**Crystals of space group P2/m: maximum atomic spin moments**

Here are 8 crystals of space group P2/m with their maximum atomic spin moments. These values come from PBE calculations run in CP2K 2026.2. The crystal structures were relaxed beforehand with PBEsol, not with the method used for these values. The mean atomic mass column needs no calculation at all, since the formula fixes it.

| crystal | max. spin moment of an atom (μB) | mean atomic mass (u) |
|---|---|---|
| HfV7N8 | 0.035 | 40 |
| Hf6NbVN8 | 1.508 | 83 |
| HfTi2VSe8 | 1.544 | 80 |
| Cr3MoO8 | 2.497 | 32 |
| TiCrAgS4 | 3.016 | 48 |
| ZrCrAgS4 | 3.107 | 54 |
| HfCrAgS4 | 3.163 | 67 |
| CrAgSnS4 | 3.167 | 58 |

In this set, CrAgSnS4 has the largest maximum atomic spin moment, 3.167 μB, and HfV7N8 the smallest, 0.035 μB. For these crystals, knowing the maximum atomic spin moment doesn't tell you much about the mean atomic mass. The 3 crystals that contain vanadium have a mean maximum atomic spin moment of 1.029 μB, and the rest have a mean of 2.990 μB. The series TiCrAgS4 3.016 μB, ZrCrAgS4 3.107 μB, HfCrAgS4 3.163 μB swaps a single element for the next one down its group, and the maximum atomic spin moment increases every time.